### Calculated maximum atomic spin moment and maximum shift of a host atom of point defects in crystals that contain indium

Collected here are the maximum atomic spin moment and maximum shift of a host atom of 7 point defects in crystals that contain indium, as obtained from PBEsol calculations in the unnamed plane-wave code.

| crystal | crystal structure | defect | max. spin moment of an atom (μB) | max. shift of a host atom (Å) |
|---|---|---|---|---|
| Ti2InPt2Sb | I-42d | Ti-on-Pt antisite, cell of 24 atoms | 1.163 | 0.1 |
| Ga2InN3 | Cm | Ga vacancy (site 1 of 4), cell of 23 atoms | 0.542 | 0.2 |
| InAlN2 | R3m | In vacancy, cell of 27 atoms | 0.490 | 0.2 |
| ScInCdO4 | R3m | Cd vacancy, cell of 48 atoms | 0.277 | 0.1 |
| Al2GaInN4 | P-42m | N interstitial, cell of 65 atoms | 0.209 | 0.8 |
| GaInS2 | – | In vacancy, sheet, cell of 35 atoms | 0.201 | 1.8 |
| Ga3In3SbAs5 | P3m1 | Ga vacancy (site 1 of 3), cell of 35 atoms | 0.116 | 0.4 |

A tendency can be seen for the maximum atomic spin moment to be smaller in crystals whose maximum shift of a host atom is larger. Against this trend, the Ga vacancy in Ga2InN3 has a larger maximum shift of a host atom than the Cd vacancy in ScInCdO4 (0.2 Å and 0.1 Å), but a maximum atomic spin moment that is larger, 0.542 μB as opposed to 0.277 μB. Averaged over the 4 crystals that contain gallium, the maximum shift of a host atom is 0.8 Å. For the remaining crystals the mean is 0.1 Å.